Calculations with PET-OMat-S in UPET gave the elastic constant C44, volume per atom, Debye temperature and Poisson's ratio of 7 crystals that contain oxygen, which the table reports.

| crystal | structure | C44 (GPa) | volume per atom (Å³) | elastic Debye temperature (K) | Poisson's ratio |
|---|---|---|---|---|---|
| EuMnO2 | R-3m | 46.48 | 13.9 | 337.96 | 0.33 |
| MgCdCu2O4 | P3m1 | 20.05 | 13.0 | 315.56 | 0.39 |
| NbAlPb2O6 | P4/mmm | 98.80 | 12.7 | 481.20 | 0.26 |
| PbTiO3 | cubic perovskite | 95.48 | 12.5 | 476.04 | 0.28 |
| Sc2FeBiO6 | R3 | 62.46 | 12.5 | 464.48 | 0.31 |
| TiBiO3 | cubic perovskite | 46.32 | 12.5 | 385.19 | 0.35 |
| HfNi2SnO6 | R3 | 73.35 | 11.5 | 464.11 | 0.30 |

Every crystal's place in the order of Poisson's ratios mirrors its place in the order of elastic constants C44. Of all entries, MgCdCu2O4 has the highest Poisson's ratio (0.39) and NbAlPb2O6 the lowest Poisson's ratio (0.26).